## Calculated density, volume per atom and band gap for crystals of space group P-43m

Listed below are 17 crystals of space group P-43m together with their density, volume per atom and band gap, as obtained from calculations with WC in SIESTA. No calculation is involved in the mean atomic mass, which is fixed by the chemical formula.

```
crystal,density (g/cm³),volume per atom (Å³),mean atomic mass (u),band gap (eV)
GaIn3Bi4,7.03,36.92,156.26,0.00
Si3Bi4,7.03,31.07,131.45,0.00
VCu3Te4,6.44,24.23,94.00,0.51
CrReO4,6.14,13.61,50.37,0.00
Ga4Sb3P,5.22,26.83,84.39,0.00
Ga4As3P,4.92,22.55,66.83,0.63
ZnCd3S4,4.69,23.50,66.36,1.35
Zn4TeS3,4.63,21.76,60.66,1.28
Al3InSb4,4.59,30.89,85.35,0.86
GaIn3P4,4.56,24.47,67.26,0.76
Li4Zn4PN3,4.54,11.04,30.19,0.00
Al3InAs4,4.20,24.50,61.93,1.31
GaAl3N4,3.98,10.79,25.84,3.33
Sc3AlN4,3.40,13.30,27.23,2.50
ScAl3N4,3.29,11.46,22.74,3.16
Al3InP4,3.03,21.90,39.96,1.63
Si5C3,2.89,12.70,22.06,0.00
```

The largest volume per atom in the table belongs to GaIn3Bi4 (36.92 Å³), whereas the smallest volume per atom is found for GaAl3N4 (10.79 Å³). The data suggest that mean atomic mass and volume per atom are linked, in the sense that a larger volume per atom is mostly found together with a higher mean atomic mass. The trend does not hold for all pairs. The mean atomic mass of VCu3Te4 is higher than that of Ga4Sb3P (94.00 u against 84.39 u), but its volume per atom is smaller (24.23 Å³ against 26.83 Å³). The series Al3InP4 21.90 Å³, Al3InAs4 24.50 Å³, Al3InSb4 30.89 Å³ replaces one element by successive members further down the same group. The volume per atom increases with every step.